Here we have 12 crystals of space group P2/m that contain selenium. For each one the table gives the mean nearest-neighbour distance and lattice parameter b. These are calculated values, from PBE runs in VASP.

```json
[
  {"crystal": "Mg3Sn3Se2S4", "mean nearest-neighbour distance (Å)": 2.8095, "b (Å)": 4.013},
  {"crystal": "GeSnSb4Se8", "mean nearest-neighbour distance (Å)": 2.7120, "b (Å)": 4.108},
  {"crystal": "NbMoTe2Se2", "mean nearest-neighbour distance (Å)": 2.6422, "b (Å)": 3.464},
  {"crystal": "Li2ScTaSe4", "mean nearest-neighbour distance (Å)": 2.6723, "b (Å)": 3.676},
  {"crystal": "ZnCdPb6Se8", "mean nearest-neighbour distance (Å)": 2.8724, "b (Å)": 4.357},
  {"crystal": "Cd4Te2SeS", "mean nearest-neighbour distance (Å)": 2.8878, "b (Å)": 4.126},
  {"crystal": "MgSnPb4Se6", "mean nearest-neighbour distance (Å)": 2.9711, "b (Å)": 4.295},
  {"crystal": "ZrCrAgSe4", "mean nearest-neighbour distance (Å)": 2.6326, "b (Å)": 3.768},
  {"crystal": "Sn6Se5S", "mean nearest-neighbour distance (Å)": 2.9957, "b (Å)": 4.264},
  {"crystal": "GaInTeSe", "mean nearest-neighbour distance (Å)": 2.9146, "b (Å)": 4.241},
  {"crystal": "Cd6Se5S", "mean nearest-neighbour distance (Å)": 2.8127, "b (Å)": 4.030},
  {"crystal": "Sn4Te2SeS", "mean nearest-neighbour distance (Å)": 3.0351, "b (Å)": 4.373}
]
```

Now compare mean nearest-neighbour distance and lattice parameter b. Crystals with a larger mean nearest-neighbour distance mostly have a larger lattice parameter b as well. This is a tendency, not a strict rule. The trend does not hold for every pair. Compare Sn6Se5S with ZnCdPb6Se8. The mean nearest-neighbour distance of Sn6Se5S is 2.9957 Å, that of ZnCdPb6Se8 is 2.8724 Å. But the lattice parameter b of Sn6Se5S is smaller, at 4.264 Å against 4.357 Å. For Sn4Te2SeS the mean nearest-neighbour distance is 3.0351 Å. No crystal in the table goes above that. For ZrCrAgSe4 it is 2.6326 Å, and none goes below.